# Numerical results for point defects in crystals that contain nitrogen: density of states near the Fermi level and defect formation energy

Calculations with PBE in Quantum ESPRESSO gave the density of states near the Fermi level and defect formation energy of 10 point defects in crystals that contain nitrogen, which the table reports.

```
crystal,crystal structure,defect,DOS within 0.4 eV of the Fermi level (states/eV per atom),defect formation energy (eV)
Zr2TiN3,P-3m1,"Ti vacancy, cell of 23 atoms",0.322,3.332
ZrHfTiN3,I4mm,"N vacancy (next to 4 Hf, 1 Ti and 1 Zr), cell of 29 atoms",0.395,3.274
Zr2HfN3,P-3m1,"N interstitial, cell of 25 atoms",0.261,2.961
NbN,WC type,"N vacancy, cell of 53 atoms",0.199,1.907
HfNbCN,P3m1,"C vacancy, cell of 35 atoms",0.283,1.685
Hf2TiCN2,Imm2,"C-on-N antisite (site 2 of 2), cell of 30 atoms",0.294,1.551
VN,P6_3/mmc,"V vacancy (site 2 of 2), cell of 31 atoms",0.507,1.227
AlWCN,P3m1,"C vacancy, cell of 35 atoms",0.322,0.651
WMoN2,Pmm2,"Mo vacancy, cell of 31 atoms",0.464,-1.469
ZrHfCN,R3m,"N-on-C antisite, +2% biaxial strain in the (0001) plane, cell of 28 atoms",0.256,-1.493
```

The table shows no clear relation between the defect formation energy and the density of states near the Fermi level. The density of states near the Fermi level ranges from 0.199 states/eV per atom for the N vacancy in NbN to 0.507 states/eV per atom for the V vacancy in VN.